Here we look at 11 crystals that contain oxygen. Their elastic constant C11 and Young's modulus were calculated with PET-OMAD-S, using UPET, and are given in the table.

```
crystal	C11 (GPa)	Young's modulus (GPa)
WO3 (ReO3 type)	614.2	318
MgSiO3 (R-3)	427.2	309
WO3 (P4/nmm)	332.7	240
AlCuO2 (R-3m)	293.4	201
BeO (rock salt)	263.0	330
LiOsO3 (R3c)	257.1	201
GaCuO2 (R-3m)	234.8	149
SiO2 (I-42d)	80.5	61
Rb2MoO4 (spinel)	71.0	48
K2O (rutile)	33.2	33
RbTcO4 (I4_1/a)	29.4	22
```

Crystals with a higher Young's modulus mostly also have a higher elastic constant C11. This does not hold for BeO and MgSiO3, though: the Young's modulus of BeO is higher (330 GPa compared with 309 GPa), yet its elastic constant C11 is lower than that of MgSiO3 (263.0 GPa compared with 427.2 GPa). Of all the crystals in the table, BeO has the highest Young's modulus (330 GPa) and RbTcO4 the lowest (22 GPa).